The density of states near the Fermi level and formation energy of crystals that contain nickel from calculations

Below, the table shows the density of states near the Fermi level and formation energy of 6 crystals that contain nickel, as we calculate them with PBE in VASP. The column for mean atomic mass needs no calculation, since the formula alone determines it.

| crystal | DOS within 0.2 eV of the Fermi level (states/eV per atom) | formation energy (eV/atom) | mean atomic mass (u) |
|---|---|---|---|
| Ni2Pt2Si3Ge (P4mm) | 0.28 | -0.3977 | 83.1 |
| ZrNiSi4 (R-3m) | 0.28 | -0.4036 | 43.7 |
| NiPt2RuSi4 (Pm) | 0.35 | -0.6222 | 82.8 |
| Ni4SiGe (P-6m2) | 0.60 | -0.3835 | 55.9 |
| GaNi5Hg4 (P4/m) | 0.61 | 0.0852 | 116.6 |
| NbNi3 (Pmmn) | 0.67 | -0.3154 | 67.2 |

Most crystals follow one pattern here: the higher the formation energy, the higher the density of states near the Fermi level. Ni2Pt2Si3Ge does not follow this trend. Its formation energy is higher than that of NiPt2RuSi4 (-0.3977 eV/atom against -0.6222 eV/atom), but its density of states near the Fermi level is lower (0.28 states/eV per atom against 0.35 states/eV per atom).